# A computational survey of mean nearest-neighbour distance, density and minimum direct gap in crystals of three elements

For 19 crystals of three elements, the mean nearest-neighbour distance, density and minimum direct gap given below were computed with Quantum ESPRESSO 7.5 at the PBE level. Unlike the other columns, the mean atomic mass is determined by the formula alone and not by the calculations.

```
crystal,structure,mean nearest-neighbour distance (Å),density (g/cm³),minimum direct gap (eV),mean atomic mass (u)
TiSi3O8,P-4,1.64,2.0,4.44,21.68
LiBC,P6_3/mmc,1.85,2.2,1.37,9.92
SiGeO4,Cc,1.65,2.8,4.33,27.45
KCaI3,P4/mbm,3.24,3.4,3.65,91.98
Mg3ZnO4,P-43m,1.99,3.4,2.67,25.29
CsCaBr3,P6_3/mmc,3.12,3.4,4.20,82.54
RbAlF4,P4/mbm,2.01,3.6,6.96,31.41
LiGaC,P6_3/mmc,2.22,3.9,1.49,29.56
Sc3Al2N5,R-3m,2.15,4.2,1.55,25.89
Tl3SbCl6,Fm-3m,2.96,4.3,1.49,94.76
Al3InSb4,P-43m,2.72,4.5,0.78,85.35
Y2Zr2O7,Fd-3m,2.14,5.3,2.93,42.93
Sc3BiO6,R3,2.11,5.7,3.10,43.98
CsPbF3,R3c,2.56,5.7,3.24,79.42
Ag2BrCl,P4/nmm,2.77,5.8,2.13,82.77
LuYO3,R-3c,2.17,7.5,3.70,62.37
TaAlO4,Pc,1.89,7.5,3.34,45.32
LuInO3,P6_3/mmc,2.15,8.1,2.17,67.56
HfSnO4,R-3m,2.20,8.9,2.76,60.20
```

Of all entries, KCaI3 shows the largest mean nearest-neighbour distance, 3.24 Å, whereas the mean nearest-neighbour distance of TiSi3O8, 1.64 Å, is the smallest. The mean atomic mass generally follows the mean nearest-neighbour distance, being higher in crystals whose mean nearest-neighbour distance is larger. One departure from the trend concerns Sc3Al2N5 and TaAlO4: the mean nearest-neighbour distance of Sc3Al2N5 is larger (2.15 Å versus 1.89 Å), yet its mean atomic mass (25.89 u) is lower than that of TaAlO4 (45.32 u). Likewise, LiGaC does not follow the trend when compared with LuInO3: its mean nearest-neighbour distance is larger (2.22 Å against 2.15 Å), whereas its mean atomic mass, at 29.56 u, is lower than the 67.56 u of LuInO3. Sc3Al2N5 and LuYO3 are almost identical in mean nearest-neighbour distance, with 2.15 Å and 2.17 Å, but differ markedly in mean atomic mass: 25.89 u against 62.37 u.

As PBE commonly overestimates volumes by a small amount, the derived densities tend to fall slightly short of measurement.